The band gaps reported here for 9 crystals that contain oxygen are calculated values. I obtained them with PBEsol, as implemented in GPAW 26.7.0, and list them in the table. The mean atomic mass is given for reference and comes from the chemical formula, not from any calculation.

\begin{tabular}{lrr}
\hline
crystal & band gap (eV) & mean atomic mass (u) \\
\hline
HfSi2SnO8 (Cmmm) & 2.81 & 40.11 \\
HfNbNO3 (P2\_1) & 2.55 & 55.57 \\
Sr2ZnMoO6 (Fm-3m) & 1.98 & 43.26 \\
Ag3BiO3 (R3c) & 1.62 & 82.94 \\
TiMnB2O6 (R-3) & 0.86 & 22.04 \\
Li2FeO3 (Cmc2\_1) & 0.29 & 19.62 \\
BaNi2Sb2O8 (R-3) & 0.20 & 48.17 \\
Sr2HfMnO6 (P4/mmm) & 0.00 & 50.47 \\
ScRu2BiO6 (P4/mmm) & 0.00 & 55.21 \\
\hline
\end{tabular}

The band gaps and mean atomic masses in the table do not vary together in any evident manner. I find a mean band gap of 1.79 eV for the 3 crystals that contain hafnium, and of 0.82 eV for the rest. A similar mean atomic mass does not imply a similar band gap here. The mean atomic mass of HfNbNO3 is 55.57 u and that of ScRu2BiO6 is 55.21 u, but their band gaps are 2.55 eV and 0.00 eV.